Mean nearest-neighbour distance, Fermi velocity, density and net spin moment per atom of crystals of three elements

This table reports calculated mean nearest-neighbour distance, Fermi velocity, density and net spin moment per atom for 17 crystals of three elements. The calculations used WC in GPAW.

\begin{tabular}{lrrrrr}
\hline
crystal & structure & mean nearest-neighbour distance (Å) & mean Fermi velocity (×10⁵ m/s) & density (g/cm³) & net moment per atom (μB) \\
\hline
VNiSi & half-Heusler & 2.354 & 1.412 & 5.691 & 0.288 \\
TiAlFe2 & Heusler & 2.502 & 2.121 & 6.420 & 0.228 \\
TiCuMo & half-Heusler & 2.564 & 1.878 & 6.634 & 0.773 \\
CrAlFe2 & Heusler & 2.434 & 1.171 & 7.131 & 0.222 \\
VFe2Si & Heusler & 2.419 & 1.620 & 7.268 & 0.198 \\
MnFe2Si & Heusler & 2.402 & 1.285 & 7.575 & 0.750 \\
AlFe2Mo & Heusler & 2.513 & 1.833 & 7.972 & 0.191 \\
MnGaNi2 & Heusler & 2.483 & 4.122 & 8.531 & 0.991 \\
MnInNi2 & Heusler & 2.583 & 4.681 & 8.981 & 1.035 \\
MnNi2Sn & Heusler & 2.585 & 4.377 & 9.088 & 0.976 \\
MnNi2Sb & Heusler & 2.588 & 4.612 & 9.150 & 0.960 \\
MnGaPd2 & Heusler & 2.648 & 6.298 & 9.803 & 1.011 \\
MnPtSn & half-Heusler & 2.653 & 5.130 & 10.646 & 1.181 \\
TaMnN2 & P-6m2 & 2.124 & 1.988 & 11.357 & 0.503 \\
NbCo2Pt & P4/mmm & 2.616 & 3.045 & 12.986 & 0.179 \\
MnGaPt2 & Heusler & 2.665 & 6.104 & 14.665 & 1.007 \\
FeNiPt2 & P4/mmm & 2.638 & 3.314 & 15.815 & 0.990 \\
\hline
\end{tabular}

The net spin moment per atom ranges from 0.179 μB for NbCo2Pt to 1.181 μB for MnPtSn. In most cases, the Fermi velocity is higher where the net spin moment per atom is larger. The tendency does not hold for MnFe2Si relative to NbCo2Pt: with 0.750 μB against 0.179 μB, MnFe2Si has the larger net spin moment per atom, but its Fermi velocity of 1.285 ×10⁵ m/s is lower than that of NbCo2Pt, 3.045 ×10⁵ m/s. With almost equal net spin moment per atom, 1.007 μB for MnGaPt2 and 0.990 μB for FeNiPt2, the two crystals still differ markedly in Fermi velocity, at 6.104 ×10⁵ m/s and 3.314 ×10⁵ m/s. A mean net spin moment per atom of 0.214 μB is found for the 3 crystals that contain aluminium, against 0.774 μB for the rest.